The table lists the volume per atom, density and density of states at the Fermi level of 7 elemental crystals, calculated with PBE in ABINIT 10.8.3.

```
crystal      volume per atom (Å³)  density (g/cm³)  DOS at the Fermi level (states/eV per atom)
Al (I4/mmm)                 17.05              2.6                                          0.5
Al (fcc)                    16.47              2.7                                          0.4
Sb (Pm-3m)                  30.13              6.7                                          0.5
Mo (bcc)                    15.82             10.1                                          0.6
Au (bcc)                    18.00             18.2                                          0.3
Pt (bcc)                    15.89             20.4                                          1.0
Pt (fcc)                    15.70             20.6                                          2.1
```

In most cases, the larger the volume per atom, the lower the density of states at the Fermi level. The trend does not hold for Sb and Al (fcc), among others: Sb has the larger volume per atom of the two (30.13 Å³ against 16.47 Å³) but a higher density of states at the Fermi level (0.5 states/eV per atom against 0.4 states/eV per atom). Pt (fcc) has the highest density of states at the Fermi level (2.1 states/eV per atom) and Au the lowest density of states at the Fermi level (0.3 states/eV per atom).